Crystals that contain zirconium and their effective electron mass and volume per atom

For 9 crystals that contain zirconium, the effective electron mass and volume per atom were calculated with LDA, using SIESTA, and the results are collected in the following table.

```
crystal	structure	electron mass (mₑ)	volume per atom (Å³)
ZrGe3O8	P-4m2	0.2	9.90
Zr3TiO8	Amm2	1.1	10.52
ZrO2	P4_2/nmc	0.7	10.88
Sr2ZrTiO6	P4/mmm	0.5	12.70
Sr2ZrPbO6	P4/mmm	0.2	14.22
Zr3HfS8	P-43m	0.3	19.59
ZrHf2S6	R-3	0.5	20.67
ZrS2	CdI2 type	0.5	20.73
Zr2SiGeO8	P-4m2	0.7	24.14
```

Zr2SiGeO8 shows the largest volume per atom in the table (24.14 Å³), while the smallest belongs to ZrGe3O8 (9.90 Å³). No clear connection between the volume per atom and the effective electron mass can be seen among these crystals. For the 3 crystals that contain sulfur, the volume per atom averages 20.33 Å³, against 13.73 Å³ for the other crystals.